Volume per atom and c-axis lattice thermal conductivity at 300 K in crystals that contain sulfur, calculated values

Calculated data: volume per atom and c-axis lattice thermal conductivity at 300 K of 16 crystals that contain sulfur. Method: PET-MAD-S 1.6. Program: UPET 0.3.1.

| crystal | volume per atom (Å³) | c-axis lattice thermal conductivity at 300 K (W/(m K)) |
|---|---|---|
| CdHgS2 (P-4m2) | 25.78 | 0.7 |
| ZnHgS2 (P3m1) | 22.66 | 1.0 |
| ZnHgSeS (R3m) | 24.35 | 1.1 |
| RbBiS2 (R-3m) | 29.02 | 1.1 |
| CsNaS (P4/nmm) | 29.90 | 1.2 |
| Zn5Cd2S7 (R3m) | 21.14 | 5.9 |
| MgCd2SeS2 (I-4m2) | 25.49 | 6.0 |
| ZnCd2S3 (P3m1) | 23.35 | 7.3 |
| Mg2Zn3SeS4 (I-4m2) | 21.40 | 9.1 |
| MgZn2SeS2 (I-4m2) | 21.62 | 11.5 |
| CdZnS2 (P-4m2) | 22.30 | 11.7 |
| MgZn4S5 (I-4m2) | 20.16 | 13.6 |
| Mg2TeS (P-4m2) | 27.73 | 13.9 |
| MgZnS2 (P-4m2) | 21.07 | 16.5 |
| ZnBeS2 (R3m) | 16.98 | 25.0 |
| ZnS (wurtzite) | 19.61 | 39.4 |

- The c-axis lattice thermal conductivity at 300 K of ZnS is 39.4 W/(m K), the highest here. The c-axis lattice thermal conductivity at 300 K of CdHgS2 is 0.7 W/(m K), the lowest here.
- A higher c-axis lattice thermal conductivity at 300 K mostly goes with a smaller volume per atom in this table.
- Compare Mg2TeS with Zn5Cd2S7. Mg2TeS has the higher c-axis lattice thermal conductivity at 300 K (13.9 W/(m K) against 5.9 W/(m K)), but its volume per atom is larger (27.73 Å³ against 21.14 Å³).
- Split the table by whether the crystals contain mercury. The 3 that do have a mean c-axis lattice thermal conductivity at 300 K of 0.9 W/(m K). The others average 12.5 W/(m K).